Young's modulus, formation energy, bulk modulus and density of states near the Fermi level for a set of crystals that contain lithium

The calculations used PBE in VASP and cover 6 crystals that contain lithium. For each, the table gives the Young's modulus, formation energy, bulk modulus and density of states near the Fermi level.

| crystal | structure | Young's modulus (GPa) | formation energy (eV/atom) | bulk modulus (GPa) | DOS within 0.2 eV of the Fermi level (states/eV per atom) |
|---|---|---|---|---|---|
| LiCo3C | Pm-3m | 237 | 0.027 | 183.41 | 1.00 |
| LiGa2 | fluorite | 21 | -0.031 | 35.12 | 0.39 |
| Li3Mg2 | C2/m | 31 | -0.038 | 22.61 | 0.44 |
| LiMg2Hg | Heusler | 68 | -0.268 | 43.20 | 0.26 |
| LiGa2Ru | Heusler | 115 | -0.333 | 115.69 | 0.44 |
| LiPd3 | Cu3Au type | 111 | -0.267 | 121.97 | 0.99 |

The density of states near the Fermi level is highest for LiCo3C and lowest for LiMg2Hg. The bulk modulus mostly increases with the density of states near the Fermi level, so a higher density of states near the Fermi level usually means a higher bulk modulus. Li3Mg2 and LiMg2Hg run against this tendency. Li3Mg2 has the higher density of states near the Fermi level of the two (0.44 states/eV per atom against 0.26 states/eV per atom), yet its bulk modulus is lower (22.61 GPa against 43.20 GPa).